This table covers 8 crystals of space group P4/nmm that contain germanium. For each crystal it gives the formation energy and volume per atom. The values come from calculations with SevenNet-0, run in SevenNet 0.13.0.

| crystal | formation energy (eV/atom) | volume per atom (Å³) |
|---|---|---|
| NiPd2RuGe2 | -0.40 | 14.57 |
| TiGeSb | -0.50 | 19.07 |
| CaBe2Ge2 | -0.29 | 16.13 |
| Th2SiGeTe2 | -0.97 | 27.10 |
| ThPt2Ge2 | -0.94 | 19.37 |
| NiPdGe | -0.48 | 13.88 |
| PdIrGe | -0.37 | 15.70 |
| ThNi2Ge2 | -0.74 | 16.92 |

- Where the volume per atom is larger, the formation energy is usually lower.
- CaBe2Ge2 and NiPdGe form an exception. CaBe2Ge2 has the larger volume per atom of the two, with 16.13 Å³ against 13.88 Å³. Its formation energy, however, is higher, with -0.29 eV/atom against -0.48 eV/atom.
- Of the crystals in the table, 3 contain thorium. For these, the volume per atom averages 21.13 Å³. For the rest, it averages 15.87 Å³.